# Calculated minimum direct gap and ionisation energy of sheets that contain sulfur

This table gives minimum direct gap and ionisation energy for 16 sheets that contain sulfur, all values calculated with rVV10 in the unnamed code.

```json
[
  {"crystal": "PtGeSe2S2", "form": "2 layers", "minimum direct gap (eV)": 1.10, "ionisation energy (eV)": 5.8},
  {"crystal": "V2Pd3S8", "form": "2 layers", "minimum direct gap (eV)": 1.31, "ionisation energy (eV)": 6.7},
  {"crystal": "InS", "form": "2 layers", "minimum direct gap (eV)": 1.05, "ionisation energy (eV)": 6.2},
  {"crystal": "Zr2Hf3SeS9", "form": "single layer", "minimum direct gap (eV)": 1.05, "ionisation energy (eV)": 6.3},
  {"crystal": "Sn3Se3S", "form": "single layer", "minimum direct gap (eV)": 0.74, "ionisation energy (eV)": 5.1},
  {"crystal": "Nb2S5", "form": "single layer", "minimum direct gap (eV)": 0.86, "ionisation energy (eV)": 6.7},
  {"crystal": "Bi4Sb2Te8S", "form": "single layer", "minimum direct gap (eV)": 1.02, "ionisation energy (eV)": 5.4},
  {"crystal": "ZrSnS4", "form": "2 layers", "minimum direct gap (eV)": 0.77, "ionisation energy (eV)": 6.7},
  {"crystal": "MoSeS", "form": "4 layers", "minimum direct gap (eV)": 1.33, "ionisation energy (eV)": 5.3},
  {"crystal": "As2Te2S", "form": "parallel, Te over S", "minimum direct gap (eV)": 0.84, "ionisation energy (eV)": 5.1},
  {"crystal": "SnS2", "form": "4 layers", "minimum direct gap (eV)": 1.50, "ionisation energy (eV)": 6.7},
  {"crystal": "Pt2Sn3S10", "form": "single layer", "minimum direct gap (eV)": 1.52, "ionisation energy (eV)": 6.5},
  {"crystal": "GeS", "form": "3 layers", "minimum direct gap (eV)": 1.51, "ionisation energy (eV)": 5.1},
  {"crystal": "SiS2", "form": "turned 180°, S over a deeper S", "minimum direct gap (eV)": 1.82, "ionisation energy (eV)": 6.6},
  {"crystal": "AgBP2S6", "form": "single layer", "minimum direct gap (eV)": 1.24, "ionisation energy (eV)": 5.8},
  {"crystal": "SbS2", "form": "2 layers", "minimum direct gap (eV)": 1.22, "ionisation energy (eV)": 5.0}
]
```

Here ionisation energy gives no clear indication of minimum direct gap.